A data brief on crystals of space group P4/mmm: density and minimum optical phonon frequency

Listed here are 10 crystals of space group P4/mmm together with their density and minimum optical phonon frequency. The values come from PET-OMat-S calculations run in UPET 0.3.1.

| crystal | density (g/cm³) | min. optical phonon at Γ (cm⁻¹) |
|---|---|---|
| NiRuSi4 | 5.27 | 125.9 |
| In2Cu | 7.39 | 54.3 |
| NiAg2PtRu4 | 12.25 | -100.3 |
| NbMo3N4 | 8.70 | -370.6 |
| Al2CoRh | 7.12 | 163.8 |
| TaNb3 | 10.44 | 89.8 |
| VIr | 14.52 | 162.2 |
| YBi2O4F | 7.70 | -93.2 |
| Ta3AlRu2 | 13.00 | 75.8 |
| La2YScO6 | 5.69 | -253.9 |

Knowing the density of a crystal here says little about its minimum optical phonon frequency. The highest minimum optical phonon frequency in the table belongs to Al2CoRh, at 163.8 cm⁻¹, and the lowest to NbMo3N4, at -370.6 cm⁻¹. Imaginary phonon frequencies are given here as negative values. A structure with one or more of them is not stable in this form.